**Band gaps of crystals that contain mercury from calculation**

Calculations with PBE+U in Quantum ESPRESSO supply the band gaps of 7 crystals that contain mercury, and the table collects the results. It should be kept in mind that the geometries come from a prior relaxation with PBE. Mean atomic mass is included for comparison, but it comes from the formula and not from the calculations.

\begin{tabular}{lrrr}
\hline
crystal & structure & mean atomic mass (u) & band gap (eV) \\
\hline
MgZn3HgTe5 & R3m & 105.9 & 0.4 \\
Hg2TeSe & R3m & 151.9 & 0.0 \\
Zn3HgS4 & Cm & 65.6 & 1.1 \\
Mg3HgS4 & Cm & 50.2 & 1.6 \\
MgZn3HgS5 & R3m & 58.1 & 0.9 \\
Sr2MnHgO4 & P4/mmm & 61.8 & 0.8 \\
Hg4TeSeS2 & R3m & 134.1 & 0.0 \\
\hline
\end{tabular}

Among the crystals in the table, 3 contain tellurium. Their mean band gap is 0.1 eV, whereas the mean for the others is 1.1 eV. Crystals with a higher mean atomic mass tend to have a smaller band gap, although this is a tendency rather than a strict rule. Zn3HgS4 and MgZn3HgS5 run against this tendency. Zn3HgS4 has the higher mean atomic mass (65.6 u against 58.1 u), while its band gap of 1.1 eV is larger than the 0.9 eV of MgZn3HgS5.

A calculation of this sort does not establish that a crystal can be made, and some of the crystals considered here exist only on paper.